For 18 crystals that contain selenium, the Debye temperature, longitudinal speed of sound, Poisson's ratio and Young's modulus below were calculated with MACE-MPA-0 using MACE.

| crystal | elastic Debye temperature (K) | longitudinal speed of sound (km/s) | Poisson's ratio | Young's modulus (GPa) |
|---|---|---|---|---|
| Ca3GeSe4 (Pmmm) | 311.4 | 4.8 | 0.2389 | 78.74 |
| RhIr3Sb4Se4 (R3) | 329.2 | 4.8 | 0.2715 | 188.46 |
| Ge7TeSe6 (C2/m) | 277.8 | 4.3 | 0.2737 | 82.53 |
| ScInSe3 (Cm) | 189.6 | 3.0 | 0.2765 | 37.21 |
| Zn3Be3Te4Se2 (P1) | 275.6 | 4.4 | 0.2849 | 75.60 |
| Cs2TeSe2 (Cmc2_1) | 109.8 | 2.1 | 0.2850 | 14.77 |
| HfCu2Se3 (C2/m) | 202.1 | 3.1 | 0.2933 | 51.65 |
| Zn4TeSe3 (P-43m) | 243.2 | 4.0 | 0.3048 | 61.72 |
| Zn7SeS6 (Imm2) | 327.2 | 5.1 | 0.3069 | 79.59 |
| MgSnSe2 (P4/mmm) | 237.8 | 4.0 | 0.3116 | 57.40 |
| Zn4HgSe2S3 (R3m) | 250.1 | 4.1 | 0.3194 | 62.33 |
| Mg2Zn3CdTe2Se4 (Cm) | 217.0 | 3.9 | 0.3225 | 47.38 |
| CdSnTeSe (R3m) | 163.6 | 3.0 | 0.3372 | 38.18 |
| Hg2TeSe (P3m1) | 137.2 | 2.7 | 0.3417 | 35.18 |
| Cd4Te3Se (P-43m) | 151.5 | 3.0 | 0.3443 | 31.88 |
| PtSe2 (Pa-3) | 222.0 | 3.7 | 0.3464 | 85.41 |
| Zn4TeSe2O (P-42m) | 226.4 | 4.0 | 0.3576 | 52.31 |
| CaY2Se4 (spinel) | 147.9 | 3.6 | 0.4156 | 21.80 |

The Young's modulus ranges from 14.77 GPa for Cs2TeSe2 to 188.46 GPa for RhIr3Sb4Se4. As a rule, the Debye temperature is higher where the Young's modulus is higher. PtSe2 and Zn3Be3Te4Se2 run against the tendency. PtSe2 has the higher Young's modulus, 85.41 GPa against 75.60 GPa, yet the lower Debye temperature, 222.0 K against 275.6 K.